# Tabulated volume per atom and formation energy for crystals that contain aluminium

Collected below are the volume per atom and formation energy of 8 crystals that contain aluminium, obtained from MACE-MPA-0 calculations carried out with MACE. The mean atomic mass is not a calculated result. It follows directly from the chemical formula.

\begin{tabular}{lrrrr}
\hline
crystal & structure & volume per atom (Å³) & mean atomic mass (u) & formation energy (eV/atom) \\
\hline
AlIn5P6 & P-4m2 & 25.59 & 66 & -0.288 \\
AlGaSbAs & P3m1 & 26.49 & 73 & -0.271 \\
Nb4AlGa3 & Pmmm & 16.69 & 76 & -0.269 \\
AlIn3Sb2P2 & Pmm2 & 29.35 & 85 & -0.184 \\
AlIn2Sb2P & Imm2 & 30.15 & 89 & -0.171 \\
AlIn2Sb2P & P3m1 & 30.44 & 89 & -0.164 \\
AlGa & CsCl type & 17.70 & 48 & 0.067 \\
BeAl & R-3m & 12.75 & 18 & 0.276 \\
\hline
\end{tabular}

Within this set, AlIn2Sb2P (P3m1) shows the largest volume per atom and BeAl the smallest. Crystals with a larger volume per atom tend to have a higher mean atomic mass as well. Counter to this trend, the volume per atom of AlIn5P6 (25.59 Å³) is larger than that of Nb4AlGa3 (16.69 Å³), and yet the mean atomic mass of AlIn5P6 (66 u) is lower than that of Nb4AlGa3 (76 u).